### C-axis lattice thermal conductivity at 300 K and formation energy across crystals of space group P6_3/mmc that contain oxygen

This entry collects c-axis lattice thermal conductivity at 300 K and formation energy of 6 crystals of space group P6_3/mmc that contain oxygen. We calculated everything with PBEsol, using Quantum ESPRESSO.

| crystal | c-axis lattice thermal conductivity at 300 K (W/(m K)) | formation energy (eV/atom) |
|---|---|---|
| LiNbO2 | 5 | −2.51 |
| ScAuO2 | 14 | −2.27 |
| YAgO2 | 18 | −2.32 |
| AlAuO2 | 33 | −1.94 |
| AlAgO2 | 34 | −2.02 |
| GaCuO2 | 39 | −1.38 |

- GaCuO2 comes out with the highest c-axis lattice thermal conductivity at 300 K, 39 W/(m K). The lowest c-axis lattice thermal conductivity at 300 K belongs to LiNbO2, at 5 W/(m K).
- Formation energy and c-axis lattice thermal conductivity at 300 K tend to go up together here: where the formation energy is higher, the c-axis lattice thermal conductivity at 300 K is mostly higher as well.
- ScAuO2 and YAgO2 don't fit this. The formation energy of ScAuO2 is higher (−2.27 eV/atom vs. −2.32 eV/atom), but its c-axis lattice thermal conductivity at 300 K of 14 W/(m K) is lower than the 18 W/(m K) of YAgO2.